# Crystals that contain tin: effective electron mass, effective hole mass and volume per atom

This table covers 9 crystals that contain tin. Its columns give the effective electron mass, effective hole mass and volume per atom. The numbers come from rev-vdW-DF2 calculations run in VASP 6.6.1. The mean atomic mass was not computed by the program. It is simply worked out from the formula.

```
crystal      structure  electron mass (mₑ)  hole mass (mₑ)  volume per atom (Å³)  mean atomic mass (u)
SrSnI2Br2          R3m                0.40           2.132                  39.1                   103
Sn2SbS2Cl3      Cmc2_1                0.43           1.918                  28.1                    66
Zn5Sn3TeSe7         Pm                0.38           0.769                  27.6                    85
MgSnS2            P4mm                0.36           0.730                  24.4                    52
ZrSn2Se3S3        P3m1                0.48           0.569                  24.2                    74
HfSn2SeS5         P3m1                0.47           0.551                  23.3                    73
GeSnS2              Cc                0.25           0.424                  22.9                    64
MgSn3O4           Pmm2                0.44           0.734                  17.9                    56
MgSn3O4            R3m                1.12           0.579                  17.4                    56
```

The volume per atom is largest for SrSnI2Br2. Its value is 39.1 Å³. The volume per atom is smallest for MgSn3O4 (R3m). Its value is 17.4 Å³. A pattern appears when we sort by effective hole mass. As the effective hole mass becomes larger, the volume per atom mostly becomes larger. Some crystals may break the pattern. Be careful with this trend. For MgSn3O4 (Pmm2), the effective hole mass is 0.734 mₑ and the volume per atom is 17.9 Å³. For ZrSn2Se3S3, the effective hole mass is 0.569 mₑ and the volume per atom is 24.2 Å³. Here the larger effective hole mass comes with a volume per atom that is smaller. The table contains 3 crystals that contain magnesium. For these, the mean volume per atom comes to 19.9 Å³. For all others it comes to 27.5 Å³.

One caution applies here. Some of these crystals exist only on paper. Calculations of this kind do not tell us whether all of them can be made.